The table lists the Young's modulus and net spin moment per atom of 11 crystals of three elements, calculated with PBEsol in the unnamed code.

```
crystal	Young's modulus (GPa)	net moment per atom (μB)
InFe3C (Pm-3m)	285.45	0.644
VCdO3 (P4mm)	48.75	0.110
NbCrN2 (Imma)	355.05	0.556
Co3Ni2Pt (I4_1/amd)	300.13	1.136
Al2NiPt5 (I4/mmm)	277.19	0.061
Cr2CdTe4 (spinel)	53.55	0.853
MnAl3Ni4 (Im-3m)	189.34	0.480
FeSiGe (I4/mmm)	267.11	0.033
CrPdPt3 (Cm)	262.39	0.284
NbCrO4 (Pmn2_1)	139.09	0.498
MnCoSb4 (P2/m)	146.10	0.308
```

The table reveals no consistent connection between Young's modulus and net spin moment per atom. The Young's modulus ranges from 48.75 GPa for VCdO3 to 355.05 GPa for NbCrN2. The mean Young's modulus is 279.90 GPa among the 3 crystals that contain platinum and 185.56 GPa among the remainder.